## Table of minimum direct gaps: crystals that contain aluminium

I ran GLLB-SC calculations in GPAW 26.7.0 for 16 crystals that contain aluminium and collected their minimum direct gaps in the table below. Structure relaxation was done earlier, with PBE. Unlike the other columns, the mean atomic mass follows directly from the formula.

```
crystal     structure  minimum direct gap (eV)  mean atomic mass (u)
ScAlO3            R3c                    8.088                  24.0
ScAlO3            R32                    7.697                  24.0
KAlO2           Fd-3m                    6.830                  24.5
MgAlGaO4         Imma                    6.626                  26.4
AlGaO3            R-3                    6.330                  28.9
TaAlO4           Pbcn                    5.878                  45.3
Sc3Al2BN6        P3m1                    4.640                  23.6
ZnAl2Se4          I-4                    3.672                  62.2
Al3InN4            Pm                    3.457                  31.5
Al2InP3        Cmc2_1                    3.165                  43.6
AlGa2P3         I-4m2                    2.903                  43.2
Al2Se3           C2/m                    2.243                  58.2
Al2GaAs3         P3m1                    1.679                  58.1
AlGa3As3P        Amm2                    1.359                  61.5
InAlSb2           R3m                    0.729                  96.3
AlGaIn2As4       Fmm2                    0.632                  78.3
```

- The minimum direct gap ranges from 0.632 eV for AlGaIn2As4 to 8.088 eV for ScAlO3 (R3c).
- As a rule in this table, a higher mean atomic mass goes together with a smaller minimum direct gap.
- One pair that does not fit is KAlO2 (mean atomic mass 24.5 u, minimum direct gap 6.830 eV) and Sc3Al2BN6 (mean atomic mass 23.6 u, minimum direct gap 4.640 eV). The mean atomic mass of KAlO2 is higher, and still its minimum direct gap is larger.
- TaAlO4 and Al3InN4 also go against the trend: TaAlO4 has the higher mean atomic mass (45.3 u against 31.5 u), yet its minimum direct gap is larger, 5.878 eV against 3.457 eV for Al3InN4.
- Similar mean atomic mass does not mean similar minimum direct gap here: ScAlO3 (R3c) (24.0 u, 8.088 eV) and Sc3Al2BN6 (23.6 u, 4.640 eV).